What you see in the table are the Young's modulus and density of states near the Fermi level of 9 crystals that contain niobium, calculated with PBEsol using the unnamed plane-wave code.

| crystal | structure | Young's modulus (GPa) | DOS within 0.2 eV of the Fermi level (states/eV per atom) |
|---|---|---|---|
| TaNbRu3W | P4mm | 192.08 | 0.99 |
| Nb2VRe | P2/m | 226.63 | 0.75 |
| NbW2Si6 | Fmmm | 405.10 | 0.27 |
| TaNbAl6 | C2/m | 260.55 | 0.14 |
| ZrHf2NbN4 | I-4m2 | 412.11 | 0.37 |
| Hf2TaNbC4 | P4/mmm | 521.02 | 0.29 |
| TaNbMo2 | Cmmm | 217.63 | 0.64 |
| MgNbPt2 | P4/mmm | 245.34 | 0.39 |
| TaNbMo | P3m1 | 176.72 | 0.90 |

As a rough pattern, crystals with a higher Young's modulus tend to have a lower density of states near the Fermi level, though not every pair follows it. One pair that breaks the pattern is ZrHf2NbN4 and TaNbAl6. The Young's modulus of ZrHf2NbN4 is 412.11 GPa and that of TaNbAl6 is 260.55 GPa, yet the density of states near the Fermi level of ZrHf2NbN4, 0.37 states/eV per atom, is higher than the 0.14 states/eV per atom of TaNbAl6. Of all the crystals here, Hf2TaNbC4 has the highest Young's modulus, at 521.02 GPa, and TaNbMo has the lowest, at 176.72 GPa.